The volume per atom and density of crystals of two elements

We calculated the volume per atom and density of 16 crystals of two elements with optPBE-vdW in VASP 6.6.1. The table reports the results. The column of mean atomic masses is taken from the formulas rather than computed.

| crystal | structure | volume per atom (Å³) | density (g/cm³) | mean atomic mass (u) |
|---|---|---|---|---|
| WC | WC type | 10.66 | 15.25 | 97.9 |
| In2Au | antifluorite | 25.67 | 9.20 | 142.2 |
| AlRu | CsCl type | 13.64 | 7.79 | 64.0 |
| PbTe | rock salt | 35.94 | 7.73 | 167.4 |
| HgSe | zinc blende | 31.28 | 7.42 | 139.8 |
| PtS2 | CdI2 type | 19.69 | 7.29 | 86.4 |
| LaTe | rock salt | 34.57 | 6.40 | 133.3 |
| InTe | rock salt | 31.88 | 6.31 | 121.2 |
| GaSb | zinc blende | 30.40 | 5.23 | 95.7 |
| BAs | zinc blende | 14.18 | 5.02 | 42.9 |
| InP | zinc blende | 26.75 | 4.53 | 72.9 |
| SnS2 | CdI2 type | 24.22 | 4.18 | 60.9 |
| GaP | zinc blende | 21.07 | 3.97 | 50.3 |
| ZnS | P6_3mc | 20.47 | 3.95 | 48.7 |
| SiC | zinc blende | 10.57 | 3.15 | 20.0 |
| ScF3 | ReO3 type | 16.86 | 2.51 | 25.5 |

Where the volume per atom is larger, the mean atomic mass is usually higher too. GaP and WC form an exception. The volume per atom of GaP (21.07 Å³) is larger than that of WC (10.66 Å³). Even so, the mean atomic mass of GaP (50.3 u) is lower than that of WC (97.9 u). Of the crystals in the table, 3 contain tellurium. Their volume per atom averages 34.13 Å³, against 20.42 Å³ for the others.